**Crystals that contain lithium compared by formation energy, density and volume per atom**

The table below lists the formation energy, density and volume per atom of 15 crystals that contain lithium, calculated with revPBE in SIESTA.

| crystal | structure | formation energy (eV/atom) | density (g/cm³) | volume per atom (Å³) |
|---|---|---|---|---|
| LiBiO3 | R-3 | -1.00 | 6.33 | 13.8 |
| LiTaO3 | R-3c | -2.64 | 7.04 | 11.1 |
| LiCd3 | P6_3/mmc | -0.20 | 7.09 | 20.2 |
| LiAl | P4/mmm | -0.08 | 1.75 | 16.1 |
| LiNbO3 | R-3 | -2.50 | 4.14 | 11.9 |
| Li2AlAuN2 | Pmn2_1 | -0.40 | 5.95 | 12.4 |
| Li2TiWO6 | P4/m | -2.39 | 5.16 | 11.0 |
| Li2AlCuN2 | Pmn2_1 | -0.43 | 3.69 | 9.9 |
| Na2LiSbO4 | P-6m2 | -1.17 | 3.48 | 14.3 |
| Na2LiNbO4 | P-6m2 | -1.81 | 3.22 | 13.5 |
| LiAg3 | P6_3/mmc | -0.14 | 7.85 | 17.5 |
| Li2NbVO6 | R3 | -2.37 | 3.92 | 10.7 |
| LiY2MgNi | Cmmm | -0.18 | 3.74 | 23.8 |
| Li2WGeO6 | P4/m | -1.84 | 5.70 | 10.7 |
| LiAg | CsCl type | -0.23 | 5.70 | 16.7 |

Looking at the volume per atom, Li2AlCuN2 is at the low end of the table with 9.9 Å³ and LiY2MgNi at the high end with 23.8 Å³. Crystals with a higher formation energy mostly have a larger volume per atom as well.

Li2AlCuN2 does not fit this tendency. Its formation energy is higher than that of LiNbO3 (-0.43 eV/atom against -2.50 eV/atom), yet its volume per atom is smaller (9.9 Å³ against 11.9 Å³). For the 8 crystals that contain oxygen, the mean volume per atom is 12.1 Å³, while the other crystals average 16.7 Å³.